The table below lists band gap, effective electron mass, density and mean nearest-neighbour distance for 11 crystals that contain oxygen. All values were calculated with PBEsol in the unnamed code. Calculations like these do not show whether all of these crystals can be made. Some of them exist only on paper.

```
crystal     structure  band gap (eV)  electron mass (mₑ)  density (g/cm³)  mean nearest-neighbour distance (Å)
MgZn3Cd2O6         Cm          0.488               0.113              5.7                               1.9950
MnCd2SiO6       Fm-3m          0.433               0.233              6.9                               1.9462
GaInGeO4          R3m          0.814               0.259              5.8                               2.0218
ScAlGa2O6          P1          3.046               0.346              4.7                               1.8561
SiGe2SnO8        P3m1          2.712               0.397              2.7                               1.6905
Ag8SO3          F-43m          0.361               0.445              6.8                               2.0714
Li3AlGa2O6       C2/m          4.486               0.451              4.6                               1.9842
Ti3GeO8          C2/m          1.414               0.771              4.7                               1.9160
YB3O6            Ibam          5.021               0.866              3.7                               1.4766
MgMoPb2O6        I4/m          1.417               0.972              8.4                               2.0701
W3GeSn2O15         Cm          2.107               1.550              7.2                               1.9030
```

The largest band gap belongs to YB3O6, with 5.021 eV. The smallest belongs to Ag8SO3, with 0.361 eV. Crystals with a larger band gap mostly have a smaller mean nearest-neighbour distance. It is a tendency, not a strict rule. Against this, MgMoPb2O6 has a larger band gap than MnCd2SiO6 (1.417 eV against 0.433 eV). Its mean nearest-neighbour distance, 2.0701 Å, is larger than that of MnCd2SiO6, 1.9462 Å.